**Computed mean nearest-neighbour distance and density for a set of crystals that contain gallium**

Using Quantum ESPRESSO 7.5 at the PBE level, we have calculated the mean nearest-neighbour distance and density of 8 crystals that contain gallium. The results are collected in the table below.

<table>
<tr><th>crystal</th><th>structure</th><th>mean nearest-neighbour distance (Å)</th><th>density (g/cm³)</th></tr>
<tr><td>AlGa4N5</td><td>Imm2</td><td>1.942</td><td>5.408</td></tr>
<tr><td>Al2Ga3In3N8</td><td>Pm</td><td>1.971</td><td>5.790</td></tr>
<tr><td>NaGaO2</td><td>P4/mmm</td><td>2.067</td><td>5.021</td></tr>
<tr><td>AlGa2P2N</td><td>P3m1</td><td>2.172</td><td>3.874</td></tr>
<tr><td>Ga2SbAs</td><td>P3m1</td><td>2.548</td><td>5.189</td></tr>
<tr><td>V3Ga</td><td>Cmmm</td><td>2.602</td><td>6.681</td></tr>
<tr><td>AlGa5Sb6</td><td>P3m1</td><td>2.691</td><td>5.086</td></tr>
<tr><td>GaIn2Sb2As</td><td>P3m1</td><td>2.696</td><td>5.331</td></tr>
</table>

Values of the mean nearest-neighbour distance range from 1.942 Å for AlGa4N5 to 2.696 Å for GaIn2Sb2As. Comparison of the density with the mean nearest-neighbour distance reveals no consistent trend across these crystals. Despite an almost identical density, at 5.408 g/cm³ for AlGa4N5 and 5.331 g/cm³ for GaIn2Sb2As, the two crystals differ markedly in mean nearest-neighbour distance: 1.942 Å against 2.696 Å.